# Maximum shift of a host atom and defect formation energy for a set of hydrogen interstitials

The maximum shift of a host atom and defect formation energy of 12 hydrogen interstitials were calculated with MACE-MPA-0 in MACE, and the results are collected in the following table.

| crystal | crystal structure | defect | max. shift of a host atom (Å) | defect formation energy (eV) |
|---|---|---|---|---|
| In2PN | R3m | H interstitial, cell of 29 atoms | 0.70 | -0.319 |
| AlGa2N3 | P6_3mc | H interstitial, cell of 49 atoms | 0.65 | 1.207 |
| GaInAs2 | Cm | H interstitial, cell of 25 atoms | 0.56 | 1.094 |
| GaAs | zinc blende | H interstitial, cell of 33 atoms | 0.55 | 1.167 |
| In2O3 | Ia-3 | H interstitial, cell of 41 atoms | 0.34 | -0.022 |
| SnO2 | I-42d | H interstitial, cell of 25 atoms | 0.23 | -0.644 |
| AlGa2InO6 | R3 | H interstitial, cell of 41 atoms | 0.21 | 0.510 |
| HfTiO4 | Pc | H interstitial, cell of 25 atoms | 0.20 | -0.055 |
| Si5SnC6 | P3m1 | H interstitial, cell of 37 atoms | 0.19 | 0.856 |
| AlGaO3 | R32 | H interstitial, cell of 41 atoms | 0.17 | 0.890 |
| SiO2 | rutile | H interstitial, cell of 25 atoms | 0.16 | 1.716 |
| V | bcc | H interstitial, cell of 33 atoms | 0.08 | -0.482 |

Among these crystals, the H interstitial in In2PN has the largest maximum shift of a host atom (0.70 Å) and the H interstitial in V the smallest maximum shift of a host atom (0.08 Å). The defect formation energy shows no systematic dependence on the maximum shift of a host atom for these crystals. For the crystals that contain oxygen, 6 in number, the maximum shift of a host atom averages 0.22 Å. The others average 0.46 Å.

Here the defects are neutral, and the energies are for atoms exchanged with the pure elements.